# Calculated c-axis Drude plasma energy and maximum zone-centre phonon frequency without LO shift for crystals of two elements

The c-axis Drude plasma energy and maximum zone-centre phonon frequency without LO shift given below were computed for 10 crystals of two elements at the r2SCAN level, with the unnamed plane-wave code used for all runs.

\begin{tabular}{lrr}
\hline
crystal & c-axis Drude plasma energy (eV) & max. phonon at Γ, no LO shift (cm⁻¹) \\
\hline
NbW4 (R-3m) & 7.060 & 254.8 \\
Pt2Mo (I4/mmm) & 2.289 & 169.7 \\
AgPd (WC type) & 6.094 & 195.2 \\
PdTe2 (CdI2 type) & 4.963 & 178.6 \\
RhRu (P-3m1) & 6.521 & 270.0 \\
YC2 (I4/mmm) & 8.028 & 1680.3 \\
CuRh (P-3m1) & 5.773 & 253.1 \\
SrSi2 (CdI2 type) & 2.427 & 416.1 \\
Pt2W (I4/mmm) & 1.976 & 178.2 \\
PtRh (P-3m1) & 6.136 & 223.4 \\
\hline
\end{tabular}

In terms of maximum zone-centre phonon frequency without LO shift, YC2 comes out on top with 1680.3 cm⁻¹, and Pt2Mo at the bottom with 169.7 cm⁻¹. A higher c-axis Drude plasma energy mostly goes together with a higher maximum zone-centre phonon frequency without LO shift in this table. A counterexample is given by PtRh and SrSi2. Although PtRh has the higher c-axis Drude plasma energy (6.136 eV against 2.427 eV), a lower maximum zone-centre phonon frequency without LO shift is obtained for it (223.4 cm⁻¹ against 416.1 cm⁻¹).